### Volume per atom, density and band gap computed for crystals that contain zinc

For 7 crystals that contain zinc we calculated the volume per atom, density and band gap with PBEsol, using Quantum ESPRESSO 7.5, and the results are collected in the table below. The mean atomic mass needs no calculation, as it follows from the formula alone.

```
crystal,structure,volume per atom (Å³),density (g/cm³),mean atomic mass (u),band gap (eV)
ZnPb3Te4,R-3m,30.336,8.19,149.67,0.000
Zn2CdPb,F-43m,20.860,8.96,112.59,0.000
ZnCu2GeTe2Se2,P1,23.888,5.89,84.78,0.000
Zn2SeS,P-6m2,17.204,5.83,60.45,0.000
ZnPbSe2,R3m,29.024,6.16,107.63,0.500
MgZn2CdSi2O8,C2,11.945,4.48,32.26,2.584
ZnBe3O4,Pm,8.021,4.05,19.55,3.666
```

There is a general tendency for the density to be higher where the mean atomic mass is higher. ZnPb3Te4 and Zn2CdPb run against this tendency. Although the mean atomic mass of ZnPb3Te4 is higher, 149.67 u as against 112.59 u, its density (8.19 g/cm³) is lower than that of Zn2CdPb (8.96 g/cm³).

Density is the mean atomic mass divided by the volume per atom, and this explains why ZnPb3Te4 is less dense than Zn2CdPb despite its heavier atoms: each atom takes up more room, 30.336 Å³ compared with 20.860 Å³. Of all the crystals listed, Zn2CdPb has the highest density (8.96 g/cm³) and ZnBe3O4 the lowest (4.05 g/cm³). For the 3 crystals that contain lead, the mean density comes to 7.77 g/cm³, and for the rest it comes to 5.06 g/cm³.